### Calculated effective electron mass and elastic constant C12 for crystals that contain oxygen

The table gives calculated effective electron mass and elastic constant C12 for 13 crystals that contain oxygen. The calculations were done in SIESTA 5.4.2 at the WC level.

| crystal | structure | electron mass (mₑ) | C12 (GPa) |
|---|---|---|---|
| KLaTi2O6 | Fm-3m | 0.5 | 114.2 |
| GaInCu2O4 | P-3m1 | 0.4 | 87.2 |
| ScInCu2O4 | P-3m1 | 0.5 | 75.2 |
| Ba2CaB2O6 | R-3m | 0.5 | 135.3 |
| HfGeO4 | I-4m2 | 0.5 | 95.5 |
| MgZnCd2O4 | P-4m2 | 0.1 | 70.9 |
| Sr2TiPbO6 | Fm-3m | 0.4 | 81.2 |
| MgCdO2 | P-4m2 | 0.2 | 62.0 |
| ZrO2 | P4_2/nmc | 0.8 | 228.5 |
| Ba2ZrPbO6 | P4/mmm | 0.3 | 100.2 |
| Sr3ZrTi2O9 | P-3m1 | 0.6 | 105.1 |
| KLiNb2O6 | R3 | 1.2 | 18.3 |
| LaCuO2 | P6_3/mmc | 0.8 | 74.4 |

ZrO2 comes out with the highest elastic constant C12 in the table, 228.5 GPa, while KLiNb2O6 has the lowest, 18.3 GPa. Comparing the elastic constant C12 with the effective electron mass does not show a clear pattern for these crystals. For the 3 crystals in the table that contain zirconium, the mean elastic constant C12 comes to 144.6 GPa. For all the others it is 81.4 GPa.

Calculations like these do not tell us whether all of these crystals can actually be made, and some of them exist only on paper.